# Computed volume per atom and minimum direct gap for crystals of space group C2/m that contain oxygen

The following table holds volume per atom and minimum direct gap of 18 crystals of space group C2/m that contain oxygen, as computed with PBEsol in VASP 6.6.1. We take the mean atomic mass from the formula, not from the calculations.

```
crystal     volume per atom (Å³)  minimum direct gap (eV)  mean atomic mass (u)
Rb2TeO3                    23.11                    3.646                 57.76
LiLa3Au2O6                 18.56                    2.853                 76.13
WSn2O5                     16.46                    2.552                 62.66
La4Y2O9                    15.00                    3.899                 58.50
YCu3Au2O6                  14.70                    0.761                 64.12
LaYO3                      14.69                    4.107                 55.16
Ca2LaTaO6                  14.10                    3.594                 49.60
Y2O3                       13.48                    4.179                 45.16
Y4SiO8                     13.45                    3.586                 39.36
ScAlSb2O6                  12.42                    1.705                 41.15
Zr2Al2O7                   12.34                    3.531                 31.67
TaAlN2O                    11.77                    1.422                 50.39
ScAlO3                     11.22                    4.376                 23.99
Nb8Ag2O21                  11.19                    1.730                 41.77
Mg2CdO3                    10.66                    2.289                 34.84
Zr3Ti2O10                  10.37                    2.499                 35.29
Mg5CdO6                    10.02                    2.865                 27.49
MgZn6O7                     9.70                    1.160                 37.76
```

For the volume per atom, Rb2TeO3 leads the table with 23.11 Å³, and MgZn6O7 comes last with 9.70 Å³. We see a general tendency for a higher mean atomic mass to go with a larger volume per atom. Not every pair follows the pattern. For MgZn6O7 and ScAlO3, the mean atomic masses are 37.76 u and 23.99 u, so MgZn6O7 has the higher mean atomic mass, yet the volumes per atom are 9.70 Å³ and 11.22 Å³, and the volume per atom of MgZn6O7 is the smaller one. For the 3 entries that contain magnesium, the mean volume per atom comes to 10.13 Å³. The other entries give 14.19 Å³. A close match in mean atomic mass (57.76 u for Rb2TeO3, 58.50 u for La4Y2O9) goes with a clear difference in volume per atom (23.11 Å³ against 15.00 Å³).

These calculations do not show whether all of these crystals can be made, and some exist only on paper.